The volume per atom, density and bulk modulus of crystals that contain silicon

We calculated the volume per atom, density and bulk modulus for 17 crystals that contain silicon with PET-OMat-S in UPET 0.3.1, and the results are listed below. The mean atomic mass in the table is not a result of the calculations. It follows directly from the chemical formula.

```
crystal     structure  volume per atom (Å³)  mean atomic mass (u)  density (g/cm³)  bulk modulus (GPa)
Ti4SiGe         P-6m2                15.468                    49              5.2               133.7
TaMnSi          P-62m                13.772                    88             10.6               185.5
Si3Sn5          P-43m                30.044                    85              4.7                46.1
HfNbSi2          R-3m                18.096                    82              7.5               130.1
MoSiC2            R3m                11.625                    37              5.3               201.7
BaZrInSi2        Cmmm                24.771                    80              5.4                52.7
VMoSiGe3           Cm                14.659                    65              7.4               151.5
SiGe4            R-3m                23.093                    64              4.6                61.2
ZrHfTi2Si8       C222                15.399                    49              5.3               128.6
Zr7HfSi8           C2                17.640                    65              6.1               139.2
SiSnC            C2/m                17.432                    53              5.0               103.7
Ti3MoSi2        P-3m1                14.874                    49              5.5               160.0
Ta10Si3Ge3       Fmm2                16.448                   132             13.3               201.6
Zr3HfSi3Ge         Pm                17.895                    76              7.1               135.7
Si5GeSnC3          Cm                15.082                    37              4.0                87.4
ZrNbSi4          F222                15.653                    49              5.2               142.8
Si2GeSn         P-4m2                24.866                    62              4.1                61.8
```

There is a tendency here: a higher bulk modulus usually goes along with a smaller volume per atom. Zr7HfSi8 and Si5GeSnC3 go against this. With 139.2 GPa, Zr7HfSi8 has the higher bulk modulus (for Si5GeSnC3 it is 87.4 GPa), but the volume per atom of Zr7HfSi8, 17.640 Å³, is larger than that of Si5GeSnC3, 15.082 Å³. On average, the bulk modulus is 74.8 GPa for the 4 crystals that contain tin and 140.3 GPa for the remaining ones. The highest bulk modulus belongs to MoSiC2 (201.7 GPa), and the lowest to Si3Sn5 (46.1 GPa).